# Calculated change in volume per atom, density of states near the Fermi level and substitution energy of point defects in crystals that contain oxygen

The table lists the calculated change in volume per atom, density of states near the Fermi level and substitution energy of 7 point defects in crystals that contain oxygen. All values were obtained with r2SCAN+rVV10 in the unnamed plane-wave code.

```json
[
  {"crystal": "SnO", "crystal structure": "P4/nmm", "defect": "F-doped, cell of 32 atoms", "change in volume (%)": -1.62, "DOS within 0.4 eV of the Fermi level (states/eV per atom)": 0.1, "substitution energy (eV)": 0.06},
  {"crystal": "Ga2CO", "crystal structure": "R3m", "defect": "F-doped, cell of 28 atoms", "change in volume (%)": 2.22, "DOS within 0.4 eV of the Fermi level (states/eV per atom)": 0.1, "substitution energy (eV)": 0.93},
  {"crystal": "CoPtO2", "crystal structure": "R-3m", "defect": "Zn-doped, cell of 28 atoms", "change in volume (%)": 1.32, "DOS within 0.4 eV of the Fermi level (states/eV per atom)": 0.3, "substitution energy (eV)": 0.36},
  {"crystal": "SrCuO2", "crystal structure": "P4/mmm", "defect": "N-doped, cell of 32 atoms", "change in volume (%)": 0.46, "DOS within 0.4 eV of the Fermi level (states/eV per atom)": 0.3, "substitution energy (eV)": 4.70},
  {"crystal": "Ti2O", "crystal structure": "CdI2 type", "defect": "S-doped, cell of 27 atoms", "change in volume (%)": 3.79, "DOS within 0.4 eV of the Fermi level (states/eV per atom)": 0.4, "substitution energy (eV)": 4.03},
  {"crystal": "RuO2", "crystal structure": "P4_2/mnm", "defect": "Ag-doped, cell of 24 atoms", "change in volume (%)": 2.32, "DOS within 0.4 eV of the Fermi level (states/eV per atom)": 0.5, "substitution energy (eV)": 2.97},
  {"crystal": "Sr2RuO4", "crystal structure": "I4/mmm", "defect": "P-doped, cell of 35 atoms", "change in volume (%)": 3.38, "DOS within 0.4 eV of the Fermi level (states/eV per atom)": 0.6, "substitution energy (eV)": 5.58}
]
```

Ordering the crystals by change in volume per atom shows that the density of states near the Fermi level is generally higher where the change in volume per atom is larger. Compared with N-doped SrCuO2, F-doped Ga2CO has a larger change in volume per atom (2.22 % against 0.46 %) but a density of states near the Fermi level that is lower (0.1 states/eV per atom against 0.3 states/eV per atom). This pair runs against the tendency.